The table holds 15 point defects in crystals that contain boron. It lists their maximum shift of a host atom, defect formation energy and outward shift of the neighbours. UPET 0.3.1 was used to compute these with PET-OMAD-S.

```
crystal    crystal structure                                            defect  max. shift of a host atom (Å)  defect formation energy (eV)  mean outward shift of neighbours (Å)
B3AsN2                  P3m1         B vacancy (next to 3 N), cell of 53 atoms                          1.645                        -2.509                                   0.2
AlGa2BAs4               P3m1       As vacancy (next to 4 Ga), cell of 31 atoms                          0.492                         2.547                                  -0.3
Al8BC5                  R-3m  C-on-Al antisite (site 3 of 4), cell of 42 atoms                          0.417                         3.037                                  -0.3
GaBAs2                   R3m                As-on-B antisite, cell of 28 atoms                          0.404                         0.718                                   0.4
BaIr2B2               I4/mmm                      Ba vacancy, cell of 24 atoms                          0.206                         2.535                                   0.0
GaB2As2N                P3m1         B vacancy (next to 1 N), cell of 53 atoms                          0.202                         2.561                                   0.2
B                       R-3m         B vacancy (7-fold site), cell of 47 atoms                          0.140                         3.010                                   0.0
AlRe2B2                 Cmmm                       B vacancy, cell of 24 atoms                          0.129                        -0.684                                  -0.1
OsB2                    Pmmn                      Os vacancy, cell of 23 atoms                          0.090                         2.398                                  -0.1
Re7B3                 P6_3mc                       B vacancy, cell of 39 atoms                          0.076                         1.319                                  -0.1
WB                      Cmcm                       W vacancy, cell of 27 atoms                          0.075                         1.470                                  -0.1
TiW2B6                  R-3m                W-on-Ti antisite, cell of 36 atoms                          0.054                         3.381                                   0.0
MgHfB4                  Pmmm               Mg-on-Hf antisite, cell of 24 atoms                          0.041                         2.805                                   0.0
Ti2TaNbB8               Pmmm         B vacancy (site 1 of 2), cell of 23 atoms                          0.037                         1.762                                   0.0
VB2                   P6/mmm                       V vacancy, cell of 23 atoms                          0.028                         0.355                                   0.0
```

The W-on-Ti antisite in TiW2B6 has the highest defect formation energy in the table, at 3.381 eV. The B vacancy in B3AsN2 has the lowest, at -2.509 eV. The outward shift of the neighbours and the defect formation energy seem unrelated in this set.